## Calculated minimum direct gap and ionisation energy for films that contain arsenic

Calculated values only: minimum direct gap and ionisation energy of 9 films that contain arsenic, obtained with GPAW at the PBEsol+D3(BJ) level. Structures used here were first relaxed at the PBEsol level.

| crystal | crystal structure | film | minimum direct gap (eV) | ionisation energy (eV) |
|---|---|---|---|---|
| Cd2As2O7(110) | C2/m | 16.4 Å | 2.03 | 7.11 |
| Al2GaAsP2(11-20) | P3m1 | 7.8 Å | 1.39 | 5.41 |
| AlAs(10-10) | wurtzite | 10.4 Å | 1.65 | 5.28 |
| MgSiAs2(110) | I-42d | 10.5 Å | 0.90 | 5.18 |
| AlInAs2(11-20) | R3m | 10.4 Å | 1.06 | 5.14 |
| Ga3As2N(11-20) | P3m1 | 5.6 Å | 0.73 | 5.09 |
| InAs(110) | zinc blende | 8.6 Å | 0.93 | 4.86 |
| AlGaSbAs(11-20) | R3m | 12.6 Å | 0.65 | 4.84 |
| AlGa2SbAs2(010) | Imm2 | 10.3 Å | 0.85 | 4.78 |

Between AlGa2SbAs2(010) (4.78 eV) and Cd2As2O7(110) (7.11 eV) lies the whole spread of ionisation energy in this table. A larger minimum direct gap tends to come with a higher ionisation energy in this set. Not every pair fits. AlAs(10-10) has 1.65 eV for the minimum direct gap and Al2GaAsP2(11-20) has 1.39 eV, but the ionisation energy of AlAs(10-10) (5.28 eV) is lower than that of Al2GaAsP2(11-20) (5.41 eV).